The following table contains calculated values: the mean nearest-neighbour distance and band gap of 7 films that contain magnesium, obtained with r2SCAN in the unnamed plane-wave code.

| crystal | crystal structure | film | mean nearest-neighbour distance (Å) | band gap (eV) |
|---|---|---|---|---|
| MgWO4(010) | P2/c | 17.3 Å | 1.861 | 3.91 |
| Mg4ZnO5(010) | Immm | 8.4 Å | 2.094 | 3.40 |
| MgAlInO4(11-20) | R3m | 6.6 Å | 1.901 | 2.44 |
| Mg2CdO3(10-10) | P-3m1 | 5.4 Å | 1.948 | 0.32 |
| MgNbPt2(110) | P4/mmm | 10.1 Å | 2.748 | 0.00 |
| MgTiTlAg(110) | F-43m | 12.0 Å | 2.838 | 0.00 |
| MgSc(110) | CsCl type | 12.6 Å | 3.079 | 0.00 |

Of the crystals in the table, 4 contain oxygen. Their mean band gap is 2.52 eV, and that of the others 0.00 eV. In general, a larger mean nearest-neighbour distance goes together with a smaller band gap. An exception is Mg4ZnO5(010). Its mean nearest-neighbour distance of 2.094 Å exceeds the 1.901 Å of MgAlInO4(11-20), but its band gap, 3.40 eV, is larger than that of MgAlInO4(11-20), 2.44 eV.